Below we give the band gaps for 8 crystals that contain oxygen, as calculated with PBE in CP2K. The mean atomic mass column reflects the composition only and is not a result of the calculations.

\begin{tabular}{lrrr}
\hline
crystal & structure & mean atomic mass (u) & band gap (eV) \\
\hline
Sr2TaSnO6 & P4/mmm & 57.1 & 0.000 \\
SrCaTi2O6 & I-42m & 31.9 & 2.124 \\
RuSnPb2O6 & P4/mmm & 73.0 & 0.000 \\
YTaPb2O6 & P4/mmm & 78.0 & 1.683 \\
Ag6IClO2 & P4/mmm & 84.2 & 0.000 \\
Ba3ZrTi2O9 & Cmmm & 49.5 & 2.027 \\
YBi2ClO4 & P4/mmm & 75.8 & 1.210 \\
MgO2 & rutile & 18.8 & 0.000 \\
\hline
\end{tabular}

The entries do not reveal a consistent dependence of the mean atomic mass on the band gap.